### Project table of crystals of three elements with formation energy and volume per atom

Below are calculated formation energy and volume per atom for 17 crystals of three elements. The method throughout is PET-MAD-S 1.6, and the code is UPET 0.3.1. The mean atomic mass column is taken from the formula, not from any of the runs.

| crystal | formation energy (eV/atom) | volume per atom (Å³) | mean atomic mass (u) |
|---|---|---|---|
| Mg4Ag3Au (Im-3m) | -0.332 | 17.7 | 77.22 |
| TiMo3N4 (P-6m2) | -0.851 | 9.9 | 48.97 |
| InAgBi (Imm2) | 0.128 | 24.8 | 143.89 |
| Ga3Sb2P (P3m1) | -0.257 | 25.9 | 80.61 |
| Cd2SeS (Pm) | -0.795 | 27.0 | 83.96 |
| Li3AuI4 (I4/mmm) | -1.103 | 27.5 | 90.67 |
| Ga2TeS2 (I4/mmm) | -0.075 | 20.1 | 66.23 |
| Al5RhW2 (P4/mmm) | -0.141 | 14.9 | 75.69 |
| TaW3Si8 (C2/m) | -0.327 | 13.6 | 79.76 |
| NbW2Si6 (C2/m) | -0.361 | 13.7 | 69.90 |
| CaHgAs (P-62m) | -0.702 | 24.0 | 105.20 |
| Si3Ge4Sn3 (Cm) | 0.089 | 25.5 | 73.09 |
| HgPb3Se4 (R-3m) | -0.537 | 28.1 | 142.26 |
| YCdSn2 (Amm2) | -0.344 | 26.8 | 109.68 |
| CsHgBr3 (P6_3/mmc) | -1.301 | 36.1 | 114.64 |
| CaPbF6 (Fm-3m) | -2.921 | 20.1 | 45.16 |
| ZrSi3Ge4 (Pm) | 0.053 | 19.4 | 58.25 |

The largest volume per atom belongs to CsHgBr3, with 36.1 Å³, and the smallest volume per atom to TiMo3N4, with 9.9 Å³. There is a rough trend in the table: a larger volume per atom mostly comes with a higher mean atomic mass. For CaPbF6 and TaW3Si8 the rule breaks down. The volume per atom is 20.1 Å³ for CaPbF6 and 13.6 Å³ for TaW3Si8, while the mean atomic mass is 45.16 u for CaPbF6 and 79.76 u for TaW3Si8, so the mean atomic mass of CaPbF6 is lower.